For 8 crystals of space group R3m, the formation energy, elastic constant C44 and lattice parameter a were determined by calculation. The method was PET-MAD-S 1.6+D3(BJ) and the code was UPET 0.3.1. Unlike the other columns, the mean atomic mass is determined by the formula and not by calculation.

| crystal | formation energy (eV/atom) | mean atomic mass (u) | C44 (GPa) | a (Å) |
|---|---|---|---|---|
| In4TeSe2S | -0.6169 | 97.11 | 10 | 4.05 |
| YSc2InN4 | -1.6489 | 43.71 | 109 | 3.27 |
| YSc2AlN4 | -1.9445 | 32.73 | 145 | 3.17 |
| ScBiTe2Se | -0.9739 | 117.62 | 24 | 4.12 |
| YSc2GaN4 | -1.6826 | 38.07 | 106 | 3.21 |
| Bi3SbS6 | -0.4576 | 94.11 | 20 | 4.00 |
| In5Sb3P2 | -0.2143 | 100.13 | 21 | 4.41 |
| Cd4HgTe3Se2 | -0.5270 | 119.10 | 12 | 4.49 |

On the whole, the data show an inverse tendency, with a lower elastic constant C44 mostly found alongside a higher formation energy. In5Sb3P2 and In4TeSe2S run counter to this tendency. The formation energy of In5Sb3P2 (-0.2143 eV/atom) exceeds that of In4TeSe2S (-0.6169 eV/atom), whereas the elastic constant C44 of In5Sb3P2 (21 GPa) is higher than that of In4TeSe2S (10 GPa). The elastic constant C44 varies non-monotonically through YSc2AlN4 145 GPa, YSc2GaN4 106 GPa, YSc2InN4 109 GPa, a sequence in which only one element changes, down a single group.